# Calculated band gaps of crystals that contain selenium

This exercise uses 10 crystals that contain selenium. Their band gaps come from calculations with mTASK in VASP 6.6.1. Structure relaxation was done earlier, with PBEsol. The mean atomic mass does not come from the calculations. It is found from the formula alone.

| crystal | band gap (eV) | mean atomic mass (u) |
|---|---|---|
| Na6SeS2 (I4/mmm) | 5.94 | 31 |
| ZnSe (P6_3/mmc) | 1.22 | 72 |
| Ga2AgAsSe2 (I-4m2) | 0.96 | 80 |
| Al2HgSe2 (R-3m) | 2.48 | 82 |
| MgCdTeSe (P3m1) | 2.49 | 86 |
| AlGaHgSe2 (C2/m) | 2.57 | 91 |
| BaSe3 (P-42_1m) | 1.92 | 94 |
| InAgSe2 (R-3m) | 0.00 | 95 |
| ZnCdTeSe (P3m1) | 2.24 | 96 |
| Ga2HgSe2 (R-3m) | 2.37 | 100 |

The band gap and the mean atomic mass show no clear relation in this table. Na6SeS2 has the largest band gap in the table, 5.94 eV. The smallest band gap belongs to InAgSe2, with 0.00 eV. The calculations say nothing about whether each crystal can actually be made. Some of them exist only on paper.